## Density and volume per atom across crystals of two elements

We now look at 15 crystals of two elements. Their density and volume per atom, as given below, come from PBE calculations carried out in VASP.

```
crystal             density (g/cm³)  volume per atom (Å³)
LaSb (zinc blende)              4.5                 48.11
Ge3Sn2 (P6/mmm)                 4.4                 34.62
ZnSe3 (P-42_1m)                 3.9                 31.83
PtSb2 (CdI2 type)               9.8                 24.76
PbO2 (I-42d)                    5.5                 23.91
Ta2Sn3 (P-3m1)                 10.0                 23.73
Ta2Sn (F-43m)                  11.3                 23.47
CCl2 (P-3m1)                    2.2                 20.80
Ta3As4 (Im-3m)                 10.8                 18.59
BeCl3 (Fm-3m)                   2.6                 18.17
Ru2Sn (I4/mmm)                 11.0                 16.10
MoN2 (CdI2 type)                5.0                 13.60
YbBe5 (F-43m)                   5.2                 11.57
SiO2 (P-42_1m)                  4.1                  8.05
MoH5 (F-43m)                    5.8                  4.83
```

For the density, the two extremes are Ta2Sn, at 11.3 g/cm³, and CCl2, at 2.2 g/cm³. Knowing the density of a crystal here tells us little about its volume per atom. The density of a crystal is its mean atomic mass divided by its volume per atom. With the mass in u and the volume in Å³, multiplying by 1.6605 gives the density in g/cm³. The 3 crystals that contain tantalum have a mean density of 10.7 g/cm³, while the others have a mean of 5.3 g/cm³.